**Density, band gap and lattice parameter a of crystals of space group P312**

Here we give the density, band gap and lattice parameter a of 6 crystals of space group P312. The values come from r2SCAN calculations in the unnamed plane-wave code. Unlike the other columns, the mean atomic mass follows directly from the formula.

```
crystal   mean atomic mass (u)  density (g/cm³)  band gap (eV)   a (Å)
CuAuSn2                  124.5             9.93          0.000  7.3584
KLiMnCl6                  34.9             2.21          1.699  6.2998
Ta6C2N                   124.9            15.24          0.000  5.3612
SrPtTeO6                  56.3             6.56          2.718  5.2315
VMoN2                     43.7             7.82          0.000  4.8526
CrAl10W                   42.1             4.74          0.000  4.8279
```

The density is highest for Ta6C2N (15.24 g/cm³) and lowest for KLiMnCl6 (2.21 g/cm³). In most cases, a crystal with a higher mean atomic mass also has a higher density. This is a tendency, not a law. VMoN2 and SrPtTeO6 are a counterexample. With 56.3 u against 43.7 u, SrPtTeO6 has the higher mean atomic mass. But its density is lower: 6.56 g/cm³, against 7.82 g/cm³ for VMoN2. Compared with VMoN2, the crystal SrPtTeO6 has heavier atoms. It is still less dense. The whole reason lies in the volume per atom, which is 14.23 Å³ for SrPtTeO6 and only 9.29 Å³ for VMoN2. Density is the mean atomic mass divided by that volume. Compare CuAuSn2 with Ta6C2N. Their mean atomic mass is close, 124.5 u and 124.9 u. But the density is 9.93 g/cm³ for CuAuSn2 and 15.24 g/cm³ for Ta6C2N.